## Table: maximum atomic spin moments of crystals that contain palladium

Using VASP 6.6.1 at the r2SCAN level, we calculated the maximum atomic spin moments of 9 crystals that contain palladium. The values are listed below. Structural relaxation was done beforehand, with PBE+U. Note the mean atomic mass column: it comes straight from the formula rather than from the calculations.

| crystal | structure | mean atomic mass (u) | max. spin moment of an atom (μB) |
|---|---|---|---|
| CrAgPdF6 | P-31c | 42.25 | 2.92 |
| CsCoPdF5 | Imma | 49.16 | 2.76 |
| NiPd2F6 | Cmce | 42.84 | 1.74 |
| Mn2Ag3PdO6 | C2/m | 52.99 | 3.76 |
| RbCoPdF5 | Imma | 43.23 | 2.62 |
| KCoPdF5 | Imma | 37.43 | 2.75 |
| Na2MnPdF7 | Imma | 30.94 | 4.26 |
| Na2Fe3PdO6 | R-3m | 34.66 | 3.67 |
| MnPd3O4 | Pm-3n | 54.77 | 4.58 |

Of the crystals in the table, MnPd3O4 has the largest maximum atomic spin moment (4.58 μB) and NiPd2F6 the smallest maximum atomic spin moment (1.74 μB). The mean atomic mass and the maximum atomic spin moment do not appear to be related in any clear way for these crystals. CrAgPdF6 and NiPd2F6 have nearly the same mean atomic mass (42.25 u and 42.84 u), but clearly different values of maximum atomic spin moment: 2.92 μB and 1.74 μB. The maximum atomic spin moment does not change in one direction along the series KCoPdF5 2.75 μB, RbCoPdF5 2.62 μB, CsCoPdF5 2.76 μB, even though only one element is replaced down its group. Of the crystals in the table, 3 contain manganese. Their mean maximum atomic spin moment is 4.20 μB, whereas that of the rest is 2.74 μB.